Distance to the site's neighbours and change in volume per atom of point defects in crystals that contain tin

This table shows the distance to the site's neighbours and change in volume per atom of 8 point defects in crystals that contain tin. None of the values is measured: all were calculated in UPET with PET-MAD-S 1.6.

```
crystal   crystal structure                                                               defect  mean distance to neighbours (Å)  change in volume (%)
Ge3Sn                   R3m                                                             14.3% In                            2.591                 -0.35
Nb3Sn                 Pm-3n                                                               25% Sb                            2.960                 -0.26
SnAs              rock salt                                           Ge-doped, cell of 32 atoms                            2.865                  0.03
ZnSnAs2                 R3m                                                             7.14% Se                            2.580                  0.78
SnPb4Se5               R-3m                                                             6.67% Bi                            3.150                  1.36
Si2GeSn               P-4m2  Bi-doped, +2.4% biaxial strain in the (001) plane, cell of 32 atoms                            2.710                  1.37
SnGeSiC                  Pm                                                              16.7% B                            2.127                  1.39
SiGeSn2               P-4m2                                                               25% Sb                            2.830                  3.27
```

Knowing the change in volume per atom of a crystal here tells us little about its distance to the site's neighbours. The change in volume per atom is almost the same for Bi-doped Si2GeSn and SnGeSiC with 16.7% B, at 1.37 % and 1.39 %. Their distances to the site's neighbours, 2.710 Å and 2.127 Å, differ clearly. Among the crystals in the table, SiGeSn2 with 25% Sb has the largest change in volume per atom (3.27 %), and Ge3Sn with 14.3% In has the smallest change in volume per atom (-0.35 %).